Densities of states near the Fermi level across crystals of space group P3m1

I ran revPBE calculations in SIESTA on 9 crystals of space group P3m1, and the table below collects their densities of states near the Fermi level. Structures had been relaxed with PBEsol prior to these runs. The column for mean atomic mass is derived from each formula, not computed.

```
crystal   DOS within 0.2 eV of the Fermi level (states/eV per atom)  mean atomic mass (u)
IrRu                                                            0.9                146.64
RhRu                                                            1.1                101.99
TaGeSnC                                                         0.6                 96.08
CuRu                                                            1.1                 82.31
CoRu                                                            1.1                 80.00
TaNbMoP3                                                        0.4                 77.12
HfTiWC3                                                         0.3                 74.37
TiTaMoP3                                                        0.4                 69.61
MoSi3C4                                                         0.2                 28.53
```

I see a tendency for a higher density of states near the Fermi level to go with a higher mean atomic mass. It is not without exceptions. CuRu and IrRu do not fit the tendency. With 1.1 states/eV per atom against 0.9 states/eV per atom, CuRu has the higher density of states near the Fermi level, while its mean atomic mass of 82.31 u is lower than the 146.64 u of IrRu. The 4 crystals that contain ruthenium have a mean density of states near the Fermi level of 1.1 states/eV per atom. The others average 0.4 states/eV per atom.